# Computed minimum direct gaps for crystals of three elements

We calculated the minimum direct gaps of 18 crystals of three elements with PBE0, using VASP 6.6.1, and collected the results in the table below. Relaxation of the structures was done separately, with r2SCAN. The mean atomic mass is not a calculated result. It follows from the formula.

```
crystal,minimum direct gap (eV),mean atomic mass (u)
TiSiO4 (P321),6.183,23
YScO3 (R-3c),6.154,36
SnSiO4 (P321),4.929,35
CsCu2Cl3 (Cmcm),4.418,61
SrSnO3 (I4/mcm),4.178,51
Zn5Se2S3 (Cm),3.560,58
Mg2TeSe (R3m),3.257,64
VAg3O4 (C2/c),3.187,55
Al4AsP3 (I-42m),2.914,34
Zn4Te3Se (P-43m),2.717,90
FeSb2S4 (Pnma),2.708,61
Al3SbAs2 (I-4m2),2.613,59
InAlN2 (R3m),2.612,42
Na3VSe4 (I-43m),2.187,54
MgHgSe2 (P6_3mc),1.797,96
In6As5N (P31m),0.634,90
CdHg4Se5 (Imm2),0.585,131
In5SbAs4 (I-4m2),0.496,100
```

Of all entries, TiSiO4 has the largest minimum direct gap (6.183 eV) and In5SbAs4 the smallest minimum direct gap (0.496 eV). Where the mean atomic mass is higher, the minimum direct gap is usually smaller. CsCu2Cl3 and InAlN2 go against this. CsCu2Cl3 has the higher mean atomic mass (61 u against 42 u), yet its minimum direct gap is larger (4.418 eV against 2.612 eV). Averaged over the 5 crystals that contain oxygen, the minimum direct gap is 4.926 eV. For the others it is 2.346 eV.